The table lists elastic constant C11, minimum optical phonon frequency, elastic constant C12 and maximum zone-centre phonon frequency without LO shift for 17 crystals of three elements, calculated with SevenNet-l3i5 in SevenNet.

| crystal | C11 (GPa) | min. optical phonon at Γ (cm⁻¹) | C12 (GPa) | max. phonon at Γ, no LO shift (cm⁻¹) |
|---|---|---|---|---|
| Cs2RbBr3 (I4/mmm) | 14 | 14.23 | 12.22 | 77 |
| NaEuZn2 (P4/mmm) | 28 | 67.39 | 16.29 | 131 |
| Mg4AsI5 (P-62m) | 29 | −129.17 | 25.26 | 284 |
| In2AuSn (P3m1) | 35 | 18.90 | 35.80 | 116 |
| SrAlP (P4/nmm) | 75 | 51.85 | 40.88 | 498 |
| Sr2NF (Fd-3m) | 89 | 84.72 | 34.53 | 401 |
| Sn2SeO3 (R-3m) | 104 | 43.32 | 35.24 | 530 |
| Ni3AuSn2 (P6/mmm) | 172 | 47.84 | 112.84 | 246 |
| YHF2 (P4/mmm) | 205 | 64.57 | 19.85 | 1589 |
| AlInO2 (R-3m) | 225 | −70.57 | 76.28 | 568 |
| Ta2ZnO6 (P4_2/mnm) | 235 | 34.82 | 152.44 | 850 |
| AlNi2Cu (P4/mmm) | 242 | 181.01 | 138.69 | 317 |
| NbCo6Mo (P-6m2) | 308 | 85.51 | 223.04 | 269 |
| Si4SnC5 (I-4) | 322 | 199.08 | 104.64 | 745 |
| LuAl3O6 (R3) | 362 | 158.78 | 157.63 | 720 |
| Co4Ni2Rh (R3m) | 366 | 56.97 | 169.32 | 350 |
| Cu3Si4O12 (Im-3) | 396 | 196.14 | 138.04 | 780 |

The elastic constant C11 ranges from 14 GPa for Cs2RbBr3 to 396 GPa for Cu3Si4O12. The data show a tendency for elastic constant C11 to increase with elastic constant C12: entries with a higher elastic constant C12 mostly have a higher elastic constant C11.

Compared with YHF2, In2AuSn has a higher elastic constant C12 (35.80 GPa against 19.85 GPa) but a lower elastic constant C11 (35 GPa against 205 GPa), contrary to the tendency. AlNi2Cu and Cu3Si4O12 have nearly the same elastic constant C12 (138.69 GPa and 138.04 GPa) but clearly different elastic constants C11 (242 GPa and 396 GPa).

Phonon frequencies below zero in this table are imaginary frequencies. They show that the structure is unstable in this form.